# Crystals of space group P-4m2 and their calculated band gaps

For 10 crystals of space group P-4m2, the band gaps given below were obtained from PBEsol calculations performed in SIESTA 5.4.2. The calculations used structures previously relaxed with PBE. The mean atomic mass is not a result of the calculations but follows directly from the chemical formula.

| crystal | mean atomic mass (u) | band gap (eV) |
|---|---|---|
| Zr3HfO8 | 48.3 | 3.994 |
| LaNbO4 | 49.3 | 1.284 |
| Fe2CuAuBi2 | 131.7 | 0.000 |
| HfTi2WO8 | 48.8 | 0.000 |
| GaAlN2 | 31.2 | 2.741 |
| Fe2Ni3Au3 | 109.8 | 0.000 |
| CdFeTe2 | 105.9 | 0.000 |
| ScNbO4 | 33.6 | 1.783 |
| Fe2Co3Ni3 | 58.1 | 0.000 |
| YNbO4 | 41.0 | 1.582 |

The band gap decreases monotonically along ScNbO4 1.783 eV, YNbO4 1.582 eV, LaNbO4 1.284 eV, a series in which a single element is replaced by the next one down its group. In most cases, the band gap is smaller where the mean atomic mass is higher. Comparing Zr3HfO8 with ScNbO4 gives a counterexample. The mean atomic mass of Zr3HfO8 (48.3 u) exceeds that of ScNbO4 (33.6 u), while the band gap of Zr3HfO8 (3.994 eV) is larger than that of ScNbO4 (1.783 eV). Zr3HfO8 (48.3 u) and HfTi2WO8 (48.8 u) are nearly matched in mean atomic mass. Their band gap, by contrast, is 3.994 eV and 0.000 eV, respectively. The mean band gap is 0.000 eV among the 4 crystals that contain iron and 1.897 eV among the remainder.